**Calculated gap between filled and empty levels, maximum shift of a host atom and outward shift of the neighbours of point defects in crystals that contain silicon**

Table below has 12 point defects in crystals that contain silicon. Columns: gap between filled and empty levels, maximum shift of a host atom and outward shift of the neighbours. All values calculated with PBEsol in VASP.

| crystal | crystal structure | defect | gap between filled and empty levels (eV) | max. shift of a host atom (Å) | mean outward shift of neighbours (Å) |
|---|---|---|---|---|---|
| Si2GeN4 | Imma | Si-on-Ge antisite, cell of 28 atoms | 2.074 | 0.07 | -0.064 |
| Si3GeO8 | Cmmm | Ge-on-Si antisite (site 1 of 2), cell of 24 atoms | 3.728 | 0.08 | 0.065 |
| Si7Ge | R3m | Ge vacancy, cell of 31 atoms | 0.000 | 0.29 | -0.195 |
| SrSi2 | P4_132 | Si vacancy, cell of 23 atoms | 0.000 | 0.38 | -0.092 |
| Si3Sn | P-4m2 | Sn-on-Si antisite (next to 2 Si and 2 Sn), cell of 32 atoms | 0.050 | 0.17 | 0.168 |
| SiO2 | C2 | Si vacancy (site 1 of 2), cell of 35 atoms | 0.498 | 0.95 | -0.167 |
| Si | P6_3/mmc | Si vacancy, cell of 47 atoms | 0.000 | 0.41 | -0.376 |
| W2MoSi6 | C222 | Mo vacancy, cell of 35 atoms | 0.000 | 0.12 | -0.074 |
| TiSi3C4 | P3m1 | C vacancy (site 3 of 4), cell of 31 atoms | 0.000 | 0.08 | 0.055 |
| TiSiC2 | P3m1 | C vacancy (next to 1 Si and 3 Ti), cell of 35 atoms | 0.000 | 0.21 | -0.143 |
| Al2SiO5 | Pnma | O vacancy (next to 1 Si), cell of 31 atoms | 3.733 | 0.25 | -0.253 |
| SnSiO4 | P-42_1m | O vacancy (4-fold site), cell of 23 atoms | 2.514 | 0.55 | -0.149 |

As outward shift of the neighbours goes up, maximum shift of a host atom mostly goes down. A few rows do not fit. Not all pairs follow. For the Sn-on-Si antisite in Si3Sn, outward shift of the neighbours is 0.168 Å and maximum shift of a host atom is 0.17 Å. For the Si-on-Ge antisite in Si2GeN4, outward shift of the neighbours is -0.064 Å and maximum shift of a host atom is 0.07 Å. So the larger outward shift of the neighbours comes with the larger maximum shift of a host atom here. 4 crystals contain oxygen. Their mean maximum shift of a host atom is 0.46 Å. The others average 0.22 Å. Maximum shift of a host atom runs from 0.07 Å for the Si-on-Ge antisite in Si2GeN4 up to 0.95 Å for the Si vacancy in SiO2.